## Crystals that contain aluminium and their calculated density of states near the Fermi level and Fermi velocity

We calculate the density of states near the Fermi level and Fermi velocity of 6 crystals that contain aluminium with PBE, using PySCF 2.15.1, and collect the values in the table below. A relaxation with r2SCAN provides the crystal structures used here. The mean atomic mass in the table is not a result of the calculations but follows from the formula.

```
crystal  structure  mean atomic mass (u)  DOS within 0.2 eV of the Fermi level (states/eV per atom)  mean Fermi velocity (×10⁵ m/s)
AlRh     CsCl type                    65                                                      0.262                             5.9
AlCo     CsCl type                    43                                                      0.418                             3.1
AlNi     CsCl type                    43                                                      0.419                             7.2
AlAsPN        Pmm2                    37                                                      0.200                             6.3
AlBPN         Pmm2                    21                                                      0.171                             8.3
LiAl         Fd-3m                    17                                                      0.180                             5.7
```

The table shows a general tendency for the density of states near the Fermi level to increase along with the mean atomic mass, although not in every case. Compared with AlNi, AlRh has a higher mean atomic mass, 65 u against 43 u, but a density of states near the Fermi level that is lower, 0.262 states/eV per atom against 0.419 states/eV per atom. The density of states near the Fermi level ranges from 0.171 states/eV per atom for AlBPN to 0.419 states/eV per atom for AlNi.